This entry recorded the formation energy, density and mean nearest-neighbour distance of 13 crystals that contain zirconium. All values were calculated at the PBE level with VASP.

```
crystal	structure	formation energy (eV/atom)	density (g/cm³)	mean nearest-neighbour distance (Å)
Zr2HfSiO8	Pmm2	-2.957	6.53	1.990
Zr2N	rutile	-1.265	6.71	2.272
Zr2Hf2C3N	R3m	-1.207	9.70	2.298
ZrNbCN	P4mm	-1.081	7.41	2.248
ZrHfRuN3	P-3m1	-0.995	10.21	2.200
Zr4Co4Sb3As	P-43m	-0.772	7.85	2.602
ZrTa2C3	Immm	-0.765	11.52	2.251
ZrMo2N3	C2/m	-0.680	8.36	2.163
Zr2TiTaSi8	Cm	-0.535	5.59	2.546
ZrHf2MoSi8	C222	-0.488	6.83	2.594
Sc3ZrGaIn	P3m1	-0.385	5.22	2.907
ZrGeN2	P-6m2	-0.339	6.16	2.306
Zr4CoHg	I422	-0.088	8.45	2.811
```

Zr4CoHg showed the highest formation energy in the table (−0.088 eV/atom), while the lowest formation energy, −2.957 eV/atom, was found for Zr2HfSiO8. A higher formation energy mostly went together with a larger mean nearest-neighbour distance. Not every crystal followed this tendency. ZrMo2N3, with a formation energy of −0.680 eV/atom, had a higher formation energy than Zr2Hf2C3N (−1.207 eV/atom), yet its mean nearest-neighbour distance of 2.163 Å was smaller than the 2.298 Å of Zr2Hf2C3N. A mean formation energy of −1.412 eV/atom was found for the 4 crystals that contain hafnium, compared with −0.657 eV/atom for the remainder.

PBE usually gives volumes slightly larger than measured ones, so the densities here were expected to be slightly too low.